Computed values of maximum zone-centre phonon frequency without LO shift, Debye temperature and longitudinal speed of sound for crystals that contain germanium

In the table that follows, 13 crystals that contain germanium are listed together with their maximum zone-centre phonon frequency without LO shift, Debye temperature and longitudinal speed of sound, as calculated with PET-OMat-S in UPET. No calculation enters the mean atomic mass, which is fixed by the formula of each crystal.

```
crystal              max. phonon at Γ, no LO shift (cm⁻¹)  elastic Debye temperature (K)  mean atomic mass (u)  longitudinal speed of sound (km/s)
TaW3Si7Ge (Cm)                                     412.65                            529                 83.47                                 6.4
NbCo6Si2Ge4 (P-6m2)                                425.08                            516                 61.01                                 6.3
Zr2TaGe6 (C222)                                    247.29                            394                 88.80                                 5.2
Co5Ni2SiGe3 (P-6m2)                                382.60                            386                 59.82                                 5.5
CoPdGe (P4/nmm)                                    286.74                            310                 79.33                                 4.8
WMoGe (R3m)                                        250.15                            302                117.47                                 4.5
Pd4SiGe3 (Pm)                                      321.85                            298                 83.96                                 4.6
Pd2SiGe (P4mm)                                     286.69                            292                 78.39                                 4.7
AuRuGe2 (Pmn2_1)                                   238.82                            275                110.82                                 4.2
IrRuSiGe (P2_1)                                    418.89                            271                 98.50                                 4.2
Gd2SiGe (Amm2)                                     245.10                            265                103.80                                 4.0
Pt2SiGe (P2_1)                                     362.28                            245                122.72                                 3.7
Pt6Si2Ge (P-6)                                     353.10                            214                144.36                                 3.9
```

Among the crystals listed, TaW3Si7Ge has the highest longitudinal speed of sound, at 6.4 km/s, whereas the lowest longitudinal speed of sound, 3.7 km/s, belongs to Pt2SiGe. In general, a higher Debye temperature is accompanied by a higher longitudinal speed of sound, although the relation is not strict. An exception is provided by WMoGe and Pd2SiGe. The Debye temperature is higher for WMoGe, at 302 K compared with 292 K, yet the longitudinal speed of sound of WMoGe is lower, at 4.5 km/s compared with 4.7 km/s. The 3 crystals that contain cobalt have a mean longitudinal speed of sound of 5.5 km/s, while the mean for the remaining crystals is 4.5 km/s.